Here we give calculated formation energy, Debye temperature, bulk modulus and estimated Vickers hardness for 7 crystals of space group Cm that contain nitrogen. All values come from MACE-MPA-0 runs in MACE.

```json
[
  {"crystal": "GaIn5As3N3", "formation energy (eV/atom)": 0.0035, "elastic Debye temperature (K)": 240, "bulk modulus (GPa)": 74, "estimated Vickers hardness (GPa)": 4},
  {"crystal": "GaIn5As5N", "formation energy (eV/atom)": -0.1403, "elastic Debye temperature (K)": 229, "bulk modulus (GPa)": 56, "estimated Vickers hardness (GPa)": 3},
  {"crystal": "AlGaIn4N6", "formation energy (eV/atom)": -0.3016, "elastic Debye temperature (K)": 439, "bulk modulus (GPa)": 128, "estimated Vickers hardness (GPa)": 10},
  {"crystal": "Ga3InN4", "formation energy (eV/atom)": -0.3543, "elastic Debye temperature (K)": 521, "bulk modulus (GPa)": 141, "estimated Vickers hardness (GPa)": 13},
  {"crystal": "Al4Ga4As5PN2", "formation energy (eV/atom)": -0.4312, "elastic Debye temperature (K)": 344, "bulk modulus (GPa)": 76, "estimated Vickers hardness (GPa)": 5},
  {"crystal": "AlGaPN", "formation energy (eV/atom)": -0.5861, "elastic Debye temperature (K)": 468, "bulk modulus (GPa)": 105, "estimated Vickers hardness (GPa)": 7},
  {"crystal": "Al6PN5", "formation energy (eV/atom)": -1.1806, "elastic Debye temperature (K)": 763, "bulk modulus (GPa)": 159, "estimated Vickers hardness (GPa)": 13}
]
```

Broadly, a higher Debye temperature goes with a lower formation energy in this set. Despite a Debye temperature of 240 K, higher than the 229 K of GaIn5As5N, GaIn5As3N3 has a formation energy of 0.0035 eV/atom, which is higher than the −0.1403 eV/atom of GaIn5As5N. Of all entries, GaIn5As3N3 has the highest formation energy, at 0.0035 eV/atom, and Al6PN5 the lowest, at −1.1806 eV/atom.